### Density, Young's modulus and bulk modulus of crystals that contain phosphorus

The table lists the density, Young's modulus and bulk modulus of 15 crystals that contain phosphorus, calculated with LDA in CP2K.

| crystal | structure | density (g/cm³) | Young's modulus (GPa) | bulk modulus (GPa) |
|---|---|---|---|---|
| MgSiP2 | I-42d | 2.33 | 93 | 78 |
| AlP | zinc blende | 2.41 | 125 | 89 |
| AlBP2 | R3m | 2.67 | 186 | 111 |
| Al3P2N | Imm2 | 2.70 | 158 | 111 |
| Al3AsP2 | P3m1 | 2.90 | 119 | 84 |
| Al3As2P | I-4m2 | 3.37 | 113 | 79 |
| Al2GaAs2P | P3m1 | 3.92 | 115 | 79 |
| Al2GaAs2P | I-4m2 | 3.92 | 115 | 79 |
| Zn2SiGeP4 | I-4 | 3.94 | 143 | 93 |
| AlGaAsP | I2_12_12_1 | 4.00 | 121 | 81 |
| CuAsPCl | P3m1 | 4.81 | 51 | 52 |
| GaInSbP | Pmm2 | 5.34 | 83 | 62 |
| Ga4Sb2AsP | I-4 | 5.41 | 104 | 67 |
| In3As2P | I-4m2 | 5.44 | 77 | 63 |
| In4Sb3P | Pmm2 | 5.67 | 63 | 51 |

In4Sb3P has the highest density in the table (5.67 g/cm³). The lowest density is found for MgSiP2 (2.33 g/cm³). There is a general tendency for the bulk modulus to be lower where the density is higher. Zn2SiGeP4 and MgSiP2 run against this tendency. Although the density of Zn2SiGeP4 is higher, 3.94 g/cm³ as against 2.33 g/cm³, its bulk modulus (93 GPa) is higher than that of MgSiP2 (78 GPa).